Poisson's ratio and phonon-limited hole mobility at 300 K of crystals that contain sulfur

Table of Poisson's ratio and phonon-limited hole mobility at 300 K, calculated with PBEsol in Quantum ESPRESSO 7.5, covering 6 crystals that contain sulfur. Mobilities combine HSE06 bands (VASP) with GGA electron–phonon couplings (Quantum ESPRESSO).

```
crystal  structure  Poisson's ratio  hole mobility at 300 K (cm²/(V s))
Zn2TeS        P3m1            0.308                                 153
YTlS2         R-3m            0.261                                 100
Zn2SeS       P-4m2            0.311                                  70
BeHgS2         R3m            0.320                                  26
Cd2SeS       P-6m2            0.420                                  25
MgS       wurtzite            0.361                                  16
```

On the whole, crystals with a higher phonon-limited hole mobility at 300 K have a lower Poisson's ratio, though not without exception. Zn2TeS goes against this: its phonon-limited hole mobility at 300 K is higher than that of YTlS2 (153 cm²/(V s) against 100 cm²/(V s)), yet its Poisson's ratio of 0.308 is higher than the 0.261 of YTlS2. The highest Poisson's ratio in the table is that of Cd2SeS (0.420), the lowest that of YTlS2 (0.261).